## Computed formation energy, volume per atom, density and minimum direct gap of crystals of space group I-42d

Using VASP with SCAN+rVV10, we calculated the formation energy, volume per atom, density and minimum direct gap of 9 crystals of space group I-42d. Here are the numbers.

| crystal | formation energy (eV/atom) | volume per atom (Å³) | density (g/cm³) | minimum direct gap (eV) |
|---|---|---|---|---|
| SiO2 | -3.096 | 14.6 | 2.27 | 6.5 |
| Al2CO | -1.489 | 11.1 | 3.07 | 2.7 |
| Mg2TeSe | -1.188 | 29.4 | 3.61 | 3.0 |
| SiS2 | -0.810 | 21.6 | 2.36 | 3.5 |
| Be2TeSe | -0.660 | 19.6 | 4.77 | 2.5 |
| Cd2TeSe | -0.547 | 31.3 | 5.73 | 0.9 |
| CdSiP2 | -0.264 | 20.9 | 4.01 | 1.6 |
| CdSiAs2 | -0.149 | 23.6 | 5.10 | 1.1 |
| SiTe2 | -0.026 | 33.3 | 4.70 | 1.7 |

Looking at the minimum direct gap, SiO2 comes out on top with 6.5 eV, and Cd2TeSe comes last with 0.9 eV. Crystals with a higher density tend to have a smaller minimum direct gap, though not in every case. The trend does not hold for Be2TeSe and CdSiP2. The density is 4.77 g/cm³ for Be2TeSe and 4.01 g/cm³ for CdSiP2, while the minimum direct gap is 2.5 eV for Be2TeSe, which is larger than the 1.6 eV of CdSiP2. If we take only the 3 crystals that contain cadmium, the mean minimum direct gap is 1.2 eV. For the rest it is 3.3 eV.